Minimum direct gap and surface energy of films with (100) faces

For 16 films with (100) faces, minimum direct gap and surface energy were calculated with PBEsol using VASP 6.6.1. The results are given below.

```
crystal	crystal structure	film	minimum direct gap (eV)	surface energy (J/m²)
PbBr2(100)	rutile	17.6 Å	2.75	0.1
Pb3Se2S(100)	Immm	8.5 Å	1.16	0.4
RbLiSe(100)	P4/nmm	20.5 Å	2.22	0.4
Cd5SeS4(100)	Imm2	8.3 Å	1.60	0.4
ZnCd2S3(100)	C2	12.0 Å	1.70	0.5
Mg4HgTe5(100)	I-4	20.4 Å	1.54	0.5
Sr4MgZnN4(100)	Cmmm	8.1 Å	0.20	0.5
Li3SbO4(100)	I4/mmm	8.3 Å	2.24	0.6
ZrGeO4(100)	I-4m2	3.8 Å	3.37	0.8
Ca2ZnN2(100)	I4/mmm	3.6 Å	0.45	0.9
ScInO3(100)	C2/m	11.5 Å	2.16	1.0
ZrSeO(100)	P4/nmm	9.1 Å	1.02	1.1
NbPO5(100)	P4/nmm	6.5 Å	2.85	1.1
Sr2TiSnO6(100)	I4/m	8.4 Å	2.47	1.1
MgGeO3(100)	Pnma	7.7 Å	2.08	1.5
InAlN2(100)	Pmn2_1	4.9 Å	0.76	1.8
```

Sorting the entries by minimum direct gap does not produce any recognizable order in surface energy. Averaged over the 3 crystals that contain nitrogen, the minimum direct gap is 0.47 eV. Averaged over the rest, it is 2.09 eV.